The table below gives the density of states near the Fermi level and change in volume per atom of 10 point defects in crystals that contain silicon. All values come from PBEsol calculations carried out in VASP 6.6.1.

| crystal | crystal structure | defect | DOS within 0.4 eV of the Fermi level (states/eV per atom) | change in volume (%) |
|---|---|---|---|---|
| Mo4Si3Ge5 | Pm | 20% As | 0.22 | 0.39 |
| Ni2PtIrSi4 | Pm | 25% Ge | 0.32 | 2.42 |
| Si2Ge3C | P3m1 | Sb-doped, cell of 24 atoms | 0.16 | 3.18 |
| NiSi2 | fluorite | 12.5% Co | 0.25 | −1.03 |
| TiSi2 | Fddd | 25% Sb, +2.4% biaxial strain in the (001) plane | 0.37 | 4.93 |
| CoNi3Si8 | Cmmm | Li-doped, cell of 24 atoms | 0.24 | 1.57 |
| Si2GeC | P-4m2 | 12.5% Al | 0.15 | 0.79 |
| Ta2WSi6 | C222 | 16.7% Sn | 0.27 | 7.29 |
| NiPdSi2 | Pmm2 | 25% C | 0.34 | −3.00 |
| PdPt3Si4 | Pmc2_1 | 8.33% Ga | 0.29 | 0.65 |

Among these crystals, TiSi2 with 25% Sb has the highest density of states near the Fermi level, 0.37 states/eV per atom, and Si2GeC with 12.5% Al the lowest, 0.15 states/eV per atom. Across the table, the density of states near the Fermi level and the change in volume per atom vary without a recognizable pattern. For the 3 crystals that contain germanium, the density of states near the Fermi level averages 0.18 states/eV per atom. The remaining crystals average 0.30 states/eV per atom.